Density and volume per atom of crystals of space group P6/mmm

Below are the density and volume per atom of 18 crystals of space group P6/mmm, all computed with PBE using the unnamed code.

| crystal | density (g/cm³) | volume per atom (Å³) |
|---|---|---|
| Cu4WS4 | 5.03 | 20.78 |
| Fe | 7.32 | 12.67 |
| InSb | 6.18 | 31.77 |
| AlGa3Sb2 | 3.77 | 35.22 |
| MgB5 | 2.80 | 7.74 |
| Sc2B2Sb | 3.90 | 19.84 |
| GaSb2 | 6.58 | 26.37 |
| Cu3Sn2 | 6.83 | 20.80 |
| NaAg2I3 | 4.57 | 37.52 |
| TiRu2 | 9.28 | 14.92 |
| NbAs | 7.22 | 19.30 |
| Al4RuGe | 4.90 | 15.90 |
| Be2Ga2C3 | 3.76 | 12.20 |
| Sb5Se | 6.50 | 29.28 |
| Sr2AlO | 3.58 | 25.27 |
| EuMoN2 | 5.84 | 19.61 |
| Na2I | 2.60 | 36.74 |
| Si8N | 2.57 | 17.16 |

The largest volume per atom belongs to NaAg2I3 at 37.52 Å³, the smallest volume per atom to MgB5 at 7.74 Å³. There is no clear link between volume per atom and density here. To get the density, divide the mean atomic mass (in u) by the volume per atom (in Å³) and multiply by 1.6605, which gives g/cm³.